**Density and formation energy of crystals of space group Cm that contain oxygen**

So we have 12 crystals of space group Cm that contain oxygen. For each, the table shows the density and formation energy, calculated with SevenNet-0. The code was SevenNet.

```
crystal,density (g/cm³),formation energy (eV/atom)
MgCd5O6,5.84,-1.29
AlIn3O6,6.00,-1.83
MgZnO2,4.10,-2.07
HfGeSn2O8,6.37,-2.07
Mg5CuO6,3.42,-2.29
Mg4CdO5,3.67,-2.31
Sc2GaBiO6,6.32,-2.48
Ti3GeO8,4.12,-2.70
HfTi2GeO8,5.38,-2.81
ZrHfNb2O8,5.88,-2.94
YScTa2O8,6.44,-3.18
Y2Sc2ZrHfO10,4.86,-3.54
```

Compare the density with the formation energy. There's no clear pattern in this table. Here's a pair worth a look. Density: 6.37 g/cm³ for HfGeSn2O8, 6.44 g/cm³ for YScTa2O8. Close. Formation energy: -2.07 eV/atom and -3.18 eV/atom. Not close.